Table of minimum direct gap, volume per atom and density for crystals of two elements

The following data cover 8 crystals of two elements. Their minimum direct gap, volume per atom and density were calculated with revPBE, using ABINIT. Mean atomic masses are taken from the formulae and do not come from the calculations.

```
crystal    structure  minimum direct gap (eV)  volume per atom (Å³)  density (g/cm³)  mean atomic mass (u)
HfO2        fluorite                     3.89                11.088             10.5                  70.2
AlAs     zinc blende                     1.73                23.819              3.6                  51.0
SrS        rock salt                     3.13                28.563              3.5                  59.8
SiO2          rutile                     5.06                 8.084              4.1                  20.0
ZnTe     zinc blende                     1.05                30.447              5.3                  96.5
MgSe       rock salt                     2.38                21.367              4.0                  51.6
SiC      zinc blende                     4.55                10.582              3.1                  20.0
BP       zinc blende                     3.40                11.798              2.9                  20.9
```

Of the crystals listed, ZnTe has the largest volume per atom (30.447 Å³) and SiO2 the smallest volume per atom (8.084 Å³). The volumes per atom and minimum direct gaps broadly run in opposite directions: crystals with a larger volume per atom mostly show a smaller minimum direct gap. One departure from the tendency involves SrS and AlAs. Although SrS has the larger volume per atom of the two, at 28.563 Å³ against 23.819 Å³, its minimum direct gap of 3.13 eV is larger than the 1.73 eV of AlAs.